We consider 8 crystals with the rock-salt structure. Their lattice parameter a and elastic constant C12 were calculated at the PET-OMat-S+D3(BJ) level with UPET 0.3.1 and are listed in the table.

```
crystal   a (Å)  C12 (GPa)
CsF      6.0488       12.0
BaS      6.3889       14.6
MgO      4.2113       85.3
BaO      5.5697       48.9
MgSe     5.4246       30.9
AlN      4.0274      140.3
BaTe     6.9951        7.6
BaSe     6.6086       12.2
```

Among these crystals, AlN has the highest elastic constant C12, 140.3 GPa, and BaTe the lowest, 7.6 GPa. Crystals with a larger lattice parameter a tend to have a lower elastic constant C12, although the trend is not strict. An example that departs from the trend is BaS. Its lattice parameter a of 6.3889 Å lies above the 6.0488 Å of CsF, yet its elastic constant C12 is higher: 14.6 GPa against 12.0 GPa. In the series BaO 48.9 GPa, BaS 14.6 GPa, BaSe 12.2 GPa, BaTe 7.6 GPa, only one element changes, moving down a group of the periodic table, and the elastic constant C12 falls at each step. Taking only the 4 crystals that contain barium, the mean elastic constant C12 comes to 20.8 GPa. Over all other entries it is 67.1 GPa.